## Table of Young's modulus, lattice parameter c and lattice parameter b for crystals of space group P2/m that contain nitrogen

Below are Young's modulus, lattice parameter c and lattice parameter b for 9 crystals of space group P2/m that contain nitrogen. Every value comes from PBEsol calculations done in VASP.

```
crystal	Young's modulus (GPa)	c (Å)	b (Å)
Sc2InBN4	151.9	5.6551	3.3568
Y2ScGaN4	252.0	5.7669	3.2553
Y2ScInN4	275.3	5.8182	3.3448
Y3Sc2InN6	290.9	8.1510	3.3335
YSc2GaN4	294.0	5.6342	3.1981
Y3Sc2AlN6	296.8	7.9944	3.2609
YSc2InN4	308.0	5.6914	3.2754
YScAlN3	308.2	7.7564	3.1755
YSc2AlN4	336.1	5.5433	3.1801
```

As a rule, though with exceptions, the lattice parameter b is smaller in crystals whose Young's modulus is higher. Compared with Y2ScGaN4, Y3Sc2InN6 has a higher Young's modulus, 290.9 GPa against 252.0 GPa, and nevertheless a larger lattice parameter b, 3.3335 Å against 3.2553 Å.